**A table of density, mean nearest-neighbour distance and band gap for crystals of space group P3m1**

This table gathers calculated values of density, mean nearest-neighbour distance and band gap for 10 crystals of space group P3m1. The calculations used AM05 and were run in ABINIT 10.8.3. Unlike the other columns, the mean atomic mass follows from the composition.

```
crystal  density (g/cm³)  mean nearest-neighbour distance (Å)  band gap (eV)  mean atomic mass (u)
ScAlBN3              3.4                                 1.76            2.7                 20.79
AlGaBN3              4.5                                 1.73            2.8                 24.92
YAlBN3               4.2                                 1.79            1.6                 28.12
GaAlN2               4.7                                 1.91            2.8                 31.18
AlInBN3              5.1                                 1.76            1.1                 32.44
AlBSbP               4.1                                 2.16            0.6                 47.63
HfSiC2               7.4                                 1.94            1.2                 57.65
GaBSbP               5.1                                 2.15            0.6                 58.32
Mg2TeSe              3.5                                 2.64            1.8                 63.80
InBSbP               5.4                                 2.20            0.2                 69.59
```

As a general tendency, the mean atomic mass is higher in crystals whose mean nearest-neighbour distance is larger. For YAlBN3 and AlInBN3 the pattern is reversed: YAlBN3 leads in mean nearest-neighbour distance (1.79 Å against 1.76 Å), yet its mean atomic mass is lower (28.12 u against 32.44 u). Down a single group of the periodic table, the mean nearest-neighbour distance goes up and down: AlBSbP 2.16 Å, GaBSbP 2.15 Å, InBSbP 2.20 Å. Among these crystals, Mg2TeSe has the largest mean nearest-neighbour distance (2.64 Å) and AlGaBN3 the smallest (1.73 Å). A similar mean nearest-neighbour distance does not mean a similar mean atomic mass: GaAlN2 and HfSiC2 have 1.91 Å and 1.94 Å, but 31.18 u and 57.65 u.

AM05 usually gives band gaps below the measured ones.